The table lists the minimum direct gap and electron affinity of 9 films that contain lutetium, all calculated with HSE06@PBE in GPAW. Relaxation of the crystal structures had been done beforehand with PBEsol.

| crystal | crystal structure | film | minimum direct gap (eV) | electron affinity (eV) |
|---|---|---|---|---|
| LaLuY2O6(11-20) | P3m1 | 5.5 Å | 4.2 | 1.24 |
| Lu2Si2O7(110) | C2/m | 5.3 Å | 5.4 | 2.45 |
| CsLuS2(11-20) | P6_3/mmc | 3.9 Å | 4.0 | 1.74 |
| LaLuO3(11-20) | P3m1 | 7.5 Å | 4.7 | 1.12 |
| Lu2O3(0001) | P-3m1 | 16.9 Å | 5.9 | 2.09 |
| LuF3(10-10) | P-3m1 | 6.6 Å | 9.8 | 1.57 |
| LuPO4(110) | I4_1/amd | 9.6 Å | 6.5 | 2.37 |
| LuNbO4(110) | I4_1/amd | 10.1 Å | 5.8 | 2.95 |
| Li2LuBiS4(010) | C2/m | 9.6 Å | 2.1 | 3.56 |

The largest minimum direct gap in the table belongs to LuF3(10-10) (9.8 eV), the smallest to Li2LuBiS4(010) (2.1 eV). For these crystals, knowing the minimum direct gap says little about the electron affinity.